### Computed values for crystals that contain barium: volume per atom and band gap

I calculated the volume per atom and band gap of 11 crystals that contain barium with PBE, using SIESTA 5.4.2, and put the results in the table below. The mean atomic mass in the table is taken from the formula and is not a calculation result.

\begin{tabular}{lrrrr}
\hline
crystal & structure & volume per atom (Å³) & mean atomic mass (u) & band gap (eV) \\
\hline
Ba4PtO6 & R-3c & 18.0 & 76 & 1.74 \\
BaRu2PbO6 & P4/nbm & 13.0 & 64 & 0.00 \\
BaCaPI & Pmm2 & 44.9 & 84 & 0.59 \\
BaF2 & Pnma & 18.2 & 58 & 7.01 \\
BaSrF4 & Imma & 18.5 & 50 & 6.38 \\
Ba2Sb & I4/mmm & 43.3 & 132 & 0.00 \\
BaAu4As2 & R-3m & 22.6 & 154 & 0.00 \\
BaGa2 & P6/mmm & 29.6 & 92 & 0.00 \\
Ba2N & R-3m & 33.8 & 96 & 0.00 \\
BaPbO3 & P6\_3/mmc & 18.5 & 79 & 0.86 \\
Ba4I3ClF4 & I4mm & 28.3 & 87 & 4.57 \\
\hline
\end{tabular}

Crystals with a higher mean atomic mass mostly have a smaller band gap, though not in every case. It doesn't hold for every pair. For Ba4I3ClF4 I get a mean atomic mass of 87 u and a band gap of 4.57 eV, for BaRu2PbO6 a mean atomic mass of 64 u and a band gap of 0.00 eV, so Ba4I3ClF4 has the higher mean atomic mass but its band gap is larger. The mean band gap is 5.99 eV among the 3 crystals that contain fluorine, against 0.40 eV among those that don't.